### C-axis product of resistivity and mean free path and basal-plane thermal expansion coefficient at 300 K of crystals that contain tantalum

For 6 crystals that contain tantalum, the c-axis product of resistivity and mean free path and basal-plane thermal expansion coefficient at 300 K were calculated with PBEsol using VASP 6.6.1, and the results are collected below.

```
crystal           c-axis product of resistivity and mean free path (×10⁻¹⁶ Ω m²)  basal-plane thermal expansion coefficient at 300 K (×10⁻⁶/K)
TaVN2 (P-6m2)                                                             15.610                                                           4.9
Zr2TaC2N (P-3m1)                                                          13.815                                                           4.9
HfTaCN (P4/mmm)                                                            6.991                                                           5.4
Ti2TaC2N (P-3m1)                                                           8.894                                                           5.9
Hf2TaC2N (P-3m1)                                                          16.653                                                           4.8
HfTaC2 (P-3m1)                                                            13.895                                                           5.0
```

The c-axis product of resistivity and mean free path mostly falls as the basal-plane thermal expansion coefficient at 300 K rises. It does not hold for Ti2TaC2N and HfTaCN. Here the crystal with the larger basal-plane thermal expansion coefficient at 300 K, Ti2TaC2N (5.9 ×10⁻⁶/K against 5.4 ×10⁻⁶/K), is also the one whose c-axis product of resistivity and mean free path is larger (8.894 ×10⁻¹⁶ Ω m² against 6.991 ×10⁻¹⁶ Ω m²). Ti2TaC2N has the largest basal-plane thermal expansion coefficient at 300 K in the table, at 5.9 ×10⁻⁶/K, and Hf2TaC2N the smallest, at 4.8 ×10⁻⁶/K.

Keep in mind that these calculations say nothing about whether each crystal can be made. Some are known only from calculations.